**Calculated mean nearest-neighbour distance, density, minimum optical phonon frequency and maximum zone-centre phonon frequency without LO shift of crystals of space group P-43m**

For 15 crystals of space group P-43m we tabulate the mean nearest-neighbour distance, density, minimum optical phonon frequency and maximum zone-centre phonon frequency without LO shift. These are computed results, obtained with MACE-MPA-0 using MACE.

| crystal | mean nearest-neighbour distance (Å) | density (g/cm³) | min. optical phonon at Γ (cm⁻¹) | max. phonon at Γ, no LO shift (cm⁻¹) |
|---|---|---|---|---|
| Si3SnC4 | 1.95 | 4.4 | 187.28 | 790 |
| Ga3In5Ni4 | 2.61 | 7.6 | 65.55 | 211 |
| Ta3SiGe4 | 2.45 | 7.6 | -66.54 | 219 |
| In4Sb3P | 2.71 | 5.3 | 43.96 | 271 |
| Cu4SO | 1.91 | 5.1 | -36.84 | 461 |
| Ga3In5Pd4 | 2.72 | 7.9 | 53.61 | 175 |
| Cu3Sb2P4 | 2.50 | 4.8 | 43.84 | 329 |
| TiNb3O8 | 2.00 | 5.8 | 87.03 | 616 |
| Mg4TeSe3 | 2.64 | 3.3 | 68.57 | 279 |
| VZn4N4 | 2.00 | 5.7 | -38.71 | 539 |
| SrLiIn3P4 | 2.59 | 3.9 | 51.31 | 321 |
| Mg3Pd3P4 | 2.48 | 4.4 | 69.32 | 313 |
| KMnCu3S4 | 2.31 | 3.6 | 31.18 | 386 |
| Na3CuBr4 | 2.64 | 2.9 | 29.20 | 170 |
| V4GaNi4Si3 | 2.37 | 5.9 | 128.06 | 329 |

The maximum zone-centre phonon frequency without LO shift ranges from 170 cm⁻¹ for Na3CuBr4 up to 790 cm⁻¹ for Si3SnC4. As a general trend, a crystal with a higher maximum zone-centre phonon frequency without LO shift tends to have a smaller mean nearest-neighbour distance. The trend does not hold for SrLiIn3P4 and Ta3SiGe4. Although the maximum zone-centre phonon frequency without LO shift of SrLiIn3P4 is higher (321 cm⁻¹ against 219 cm⁻¹), its mean nearest-neighbour distance of 2.59 Å is larger than the 2.45 Å of Ta3SiGe4. If we separate out the 4 crystals that contain indium, their mean maximum zone-centre phonon frequency without LO shift comes to 244 cm⁻¹, compared with 403 cm⁻¹ for the rest. The phonon frequencies are listed below. Bear in mind that a negative value represents an imaginary frequency, so a structure with one is not stable in this form.